We calculated the degree of spin polarisation near the Fermi level, maximum atomic spin moment and formation energy of 6 crystals of space group R3m with PBEsol, using VASP, and list them in the following table. Unlike the calculated columns, the mean atomic mass comes from the formula.

| crystal | degree of spin polarisation (%) | mean atomic mass (u) | max. spin moment of an atom (μB) | formation energy (eV/atom) |
|---|---|---|---|---|
| MnBiO3 | 84.24 | 62.4 | 3.6 | −1.484 |
| ZnFeTe2 | 76.61 | 94.1 | 2.9 | 0.035 |
| CoNi3Ag4 | 64.31 | 83.3 | 1.8 | 0.284 |
| FeBiS3 | 55.03 | 72.2 | 2.3 | −0.178 |
| CoCu2Ag3Sn2 | 50.21 | 93.4 | 1.3 | 0.180 |
| MnFeNiPt | 4.50 | 91.1 | 3.2 | 0.072 |

In most cases, the larger the maximum atomic spin moment, the lower the formation energy. Exceptions exist. One is MnFeNiPt, whose maximum atomic spin moment of 3.2 μB is larger than the 2.3 μB of FeBiS3, while its formation energy of 0.072 eV/atom is higher than the −0.178 eV/atom of FeBiS3.